For 9 crystals of three elements, the maximum zone-centre phonon frequency without LO shift, heat capacity at 300 K, elastic constant C12 and birefringence given here were computed at the PBEsol level using VASP.

```
crystal,"max. phonon at Γ, no LO shift (cm⁻¹)",isobaric heat capacity at 300 K (J/(K·mol of atoms)),C12 (GPa),"birefringence, extraordinary less ordinary index"
NaReO4 (I4_1/a),961,20.2,11.0,0.0281
LiIO3 (P6_3),777,20.1,34.7,-0.1317
LiZnAs (half-Heusler),333,23.1,35.6,0.0000
Zn3BeS4 (P-43m),507,21.6,65.9,0.0000
PbTiO3 (P4mm),653,20.4,104.2,-0.1104
TiNiGe (half-Heusler),289,22.8,108.3,0.0000
SiSn3C4 (P-43m),691,17.5,108.9,0.0000
LuOF (R-3m),488,21.2,115.4,-0.0593
AlGa3O6 (R3),687,18.3,173.0,-0.0271
```

The elastic constant C12 and the birefringence appear to be unrelated for the crystals considered here.